Here we look at 18 films with (010) faces. Their ionisation energy, electron affinity and minimum direct gap, given in the table, come from calculations with HSE06 carried out in VASP. Before these calculations, the structures were relaxed with PBE, a different method.

| crystal | crystal structure | film | ionisation energy (eV) | electron affinity (eV) | minimum direct gap (eV) |
|---|---|---|---|---|---|
| Na2S(010) | Pnma | 8.6 Å | 4.6 | 1.855 | 2.76 |
| Si3Ge(010) | P2_1/m | 3.9 Å, H-capped | 6.1 | 2.417 | 4.00 |
| YSc2N3(010) | Immm | 9.4 Å | 3.9 | 2.704 | 1.18 |
| Pb5TeS4(010) | C2/m | 4.3 Å | 5.2 | 2.978 | 2.25 |
| Si2SeC2O7(010) | – | 8 Å, Se at the surface | 6.8 | 3.191 | 3.69 |
| HfTiO4(010) | P2_1/m | 5.5 Å | 8.5 | 3.194 | 5.33 |
| AlGa2SbAs2(010) | Cm | 4.2 Å | 5.6 | 3.411 | 2.28 |
| Mg2ZnCdO4(010) | Cm | 6.7 Å | 6.8 | 3.559 | 3.22 |
| HfPbS3(010) | Pnma | 3.8 Å | 7.0 | 3.759 | 3.30 |
| Ge3TeSeS(010) | Cm | 4.0 Å | 5.4 | 3.805 | 1.74 |
| In3SbP2(010) | Imm2 | 13.1 Å | 5.0 | 3.957 | 1.01 |
| TiO2(010) | Pnma | 7.5 Å | 8.8 | 4.008 | 4.80 |
| In3AsP2(010) | Imm2 | 19.2 Å | 5.4 | 4.140 | 1.26 |
| Sc2Se3(010) | Pnma | 7.6 Å | 6.7 | 4.195 | 2.50 |
| GaIn2Sb3(010) | Imm2 | 6.9 Å | 4.9 | 4.227 | 0.98 |
| CuSbS2(010) | Pnma | 9.6 Å | 5.7 | 4.259 | 1.86 |
| SiGeN2O(010) | Cm | 6.0 Å | 7.5 | 4.310 | 3.18 |
| AlGa2Sb2As(010) | Imm2 | 6.4 Å | 5.1 | 4.527 | 1.17 |

The ionisation energy and the minimum direct gap tend to rise together: where the ionisation energy is higher, the minimum direct gap is usually larger too. In3AsP2(010) and Na2S(010) go against this tendency. In3AsP2(010) has the higher ionisation energy (5.4 eV against 4.6 eV), yet its minimum direct gap is smaller: 1.26 eV against 2.76 eV. Once more the tendency fails for SiGeN2O(010) and Si3Ge(010). Of the two, SiGeN2O(010) shows the higher ionisation energy, 7.5 eV against 6.1 eV, but SiGeN2O(010)'s minimum direct gap of 3.18 eV is smaller than the value of 4.00 eV obtained for Si3Ge(010). Among the crystals, 5 contain oxygen. Their mean minimum direct gap is 4.04 eV, against 2.02 eV for the others. The minimum direct gap is largest for HfTiO4(010), at 5.33 eV, and smallest for GaIn2Sb3(010), at 0.98 eV.